The table reports density of states near the Fermi level and work function for 11 films that contain carbon. These values were not measured but calculated, with PBEsol in SIESTA 5.4.2. Prior to these calculations, the structures were relaxed with PBE.

```
crystal        crystal structure                     film  DOS within 0.2 eV of the Fermi level (states/eV per atom)  work function (eV)
TiNbC2(10-10)               R-3m                    4.5 Å                                                      0.691               3.953
HfTiCN(11-20)                R3m                    4.7 Å                                                      0.334               3.307
TaNb2C3(001)                Immm                   19.0 Å                                                      0.385               3.767
NbVC2(10-10)                R-3m                    4.4 Å                                                      0.536               4.163
TiMoCS(11-20)              P-6m2                    8.0 Å                                                      0.621               4.623
NbC(001)               rock salt                    4.5 Å                                                      0.334               3.230
Hf2TaC3(001)              I4/mmm                   20.6 Å                                                      0.207               3.380
GeSnC2(11-20)                R3m                    6.8 Å                                                      0.179               4.275
Ti2AlC(10-10)           P6_3/mmc                   10.6 Å                                                      0.694               3.257
Ge3C(11-20)               P6_3mc                    5.5 Å                                                      0.433               4.602
HfTaAlC3(001)                  –  10 Å, Al at the surface                                                      0.523               5.107
```

The work function is largest for HfTaAlC3(001) (5.107 eV) and smallest for NbC(001) (3.230 eV). For the crystals considered here, density of states near the Fermi level and work function vary largely independently of each other.